Here are 11 crystals of space group I4/mmm that contain oxygen with their density and volume per atom. The values were calculated with MACE-MPA-0, using MACE. Only the mean atomic mass is not a calculated value here. It is taken from the formula of each crystal.

\begin{tabular}{lrrr}
\hline
crystal & mean atomic mass (u) & density (g/cm³) & volume per atom (Å³) \\
\hline
TiGe2O6 & 32.12 & 5.74 & 9.29 \\
Zr3NbO8 & 41.21 & 6.11 & 11.19 \\
Na5In3O4 & 43.62 & 4.17 & 17.37 \\
HfGe3O8 & 43.70 & 7.43 & 9.76 \\
La2MgO4 & 52.30 & 6.31 & 13.77 \\
Sr2Cu3Br2O4 & 53.61 & 4.64 & 19.17 \\
Ce2HfO6 & 61.64 & 8.09 & 12.65 \\
NbSb5O6 & 66.48 & 6.59 & 16.76 \\
Ba4ZrHfPb2O12 & 71.27 & 7.51 & 15.76 \\
Ba2PdPbO4 & 81.53 & 7.45 & 18.19 \\
Er2BiO2 & 115.10 & 9.35 & 20.45 \\
\hline
\end{tabular}

The density is highest for Er2BiO2 (9.35 g/cm³) and lowest for Na5In3O4 (4.17 g/cm³). The density and the mean atomic mass mostly move together in this table, with a higher density usually meaning a higher mean atomic mass.

The tendency does not hold for TiGe2O6 and Na5In3O4. Although TiGe2O6 has a higher density (5.74 g/cm³ against 4.17 g/cm³), its mean atomic mass (32.12 u) is lower than that of Na5In3O4 (43.62 u). Na5In3O4 has the heavier atoms, yet it is the less dense of the two. That is because its volume per atom is larger: 17.37 Å³ for Na5In3O4 compared with 9.29 Å³ for TiGe2O6. Since density is mean atomic mass divided by volume per atom, this is enough to account for it. A similar density does not guarantee a similar mean atomic mass. HfGe3O8 and Ba2PdPbO4 sit at 7.43 g/cm³ and 7.45 g/cm³, yet their mean atomic mass values are 43.70 u and 81.53 u. Among the 3 crystals that contain hafnium, the density averages 7.68 g/cm³, while the other crystals average 6.29 g/cm³.